The table below gives the maximum zone-centre phonon frequency without LO shift, mean nearest-neighbour distance and density of 13 crystals of space group Pm. I calculated all values with SevenNet-l3i5 in SevenNet 0.13.0.

```
crystal       max. phonon at Γ, no LO shift (cm⁻¹)  mean nearest-neighbour distance (Å)  density (g/cm³)
ScAl3O6                                    1094.89                               1.7640            2.453
ZrSnPb2O6                                   659.64                               2.1275            8.078
LaLu2YO6                                    590.01                               2.2424            7.955
ZrPt3Si4                                    376.10                               2.4903            9.998
Zr4CoPt3Si4                                 354.39                               2.5450            9.572
Zr2TiWO8                                    726.03                               2.0436            6.034
Co3Ru3WMo                                   258.68                               2.5678           11.959
TaCo3Ru3Mo                                  240.37                               2.5549           11.792
ZnCd3Sn2O8                                  587.36                               2.1300            7.089
LaYAl2O6                                    833.01                               1.9644            4.957
Co3Ni5Si8                                   409.99                               2.2885            5.979
Co5Pd3                                      324.67                               2.5024            9.925
Cd4Ni2Te3Se3                                217.69                               2.5434            5.861
```

The density is highest for Co3Ru3WMo and lowest for ScAl3O6, with values of 11.959 g/cm³ and 2.453 g/cm³. A higher density usually goes together with a larger mean nearest-neighbour distance in this table. ZrSnPb2O6 does not fit this tendency: its density is higher than that of Cd4Ni2Te3Se3 (8.078 g/cm³ against 5.861 g/cm³), yet its mean nearest-neighbour distance is smaller (2.1275 Å against 2.5434 Å). Taking the 5 crystals that contain cobalt as a group, I obtain a mean density of 9.845 g/cm³, against 6.553 g/cm³ for all other entries.